### A computational survey of work function and density of states near the Fermi level in films with (11-20) faces

This table lists 15 films with (11-20) faces together with their work function and density of states near the Fermi level, each computed with PBEsol as implemented in GPAW. The calculations employ structures relaxed in advance with r2SCAN.

```
crystal            crystal structure    film  work function (eV)  DOS within 0.2 eV of the Fermi level (states/eV per atom)
V2Ru3Ge2(11-20)                  R3m  10.4 Å                4.59                                                      0.607
MoSiC2(11-20)                   P3m1   6.2 Å                4.67                                                      0.329
V6Mo(11-20)                      R-3   5.6 Å                4.20                                                      1.657
Ag2O(11-20)                CdI2 type   7.7 Å                5.19                                                      0.833
TaNbC2(11-20)                  P-6m2   7.4 Å                4.21                                                      0.539
ScTe(11-20)                NiAs type  10.1 Å                3.42                                                      0.877
SrZrPI(11-20)                    R3m   6.0 Å                2.62                                                      0.683
VSi2(11-20)                   P6_222   7.5 Å                4.42                                                      0.699
SrAlSi(11-20)                  P-6m2   8.5 Å                3.71                                                      0.473
Zr2S(11-20)                CdI2 type  14.1 Å                3.41                                                      0.780
Sc2BiP(11-20)               P6_3/mmc   7.6 Å                4.05                                                      0.303
V2AsC(11-20)                P6_3/mmc   6.1 Å                4.55                                                      0.858
ZrTi2(11-20)                   P-6m2   9.4 Å                4.23                                                      1.601
HfSe(11-20)                  WC type   3.5 Å                4.23                                                      1.315
GaIn2Te2Se(11-20)               P3m1   6.3 Å                4.59                                                      0.190
```

The data provide no clear evidence of a correlation between the density of states near the Fermi level and the work function. Of the crystals considered, V6Mo(11-20) has the highest density of states near the Fermi level, at 1.657 states/eV per atom, whereas GaIn2Te2Se(11-20) has the lowest, at 0.190 states/eV per atom.